## Crystals with the zinc-blende structure: shear modulus, elastic constant C44 and lattice parameter a

Here are shear modulus, elastic constant C44 and lattice parameter a of 10 crystals with the zinc-blende structure. Every number comes from a PBE calculation in SIESTA.

| crystal | shear modulus (GPa) | C44 (GPa) | a (Å) |
|---|---|---|---|
| BN | 387.84 | 456.58 | 3.63 |
| SiC | 189.83 | 243.05 | 4.40 |
| BAs | 121.67 | 138.56 | 4.85 |
| GaN | 94.53 | 133.27 | 4.57 |
| MgO | 43.38 | 76.52 | 4.64 |
| ZnSe | 26.70 | 37.09 | 5.79 |
| ZnTe | 18.61 | 25.34 | 6.25 |
| InBi | 13.60 | 18.13 | 6.87 |
| HgS | 11.95 | 19.34 | 6.01 |
| CdTe | 10.77 | 15.12 | 6.63 |

- Lattice parameter a ranges from 3.63 Å for BN to 6.87 Å for InBi.
- Sorting by lattice parameter a roughly reverses the order by elastic constant C44, with a larger lattice parameter a usually meaning a lower elastic constant C44.
- BAs goes against this: its lattice parameter a is larger than that of GaN (4.85 Å against 4.57 Å), yet its elastic constant C44 is higher (138.56 GPa against 133.27 GPa).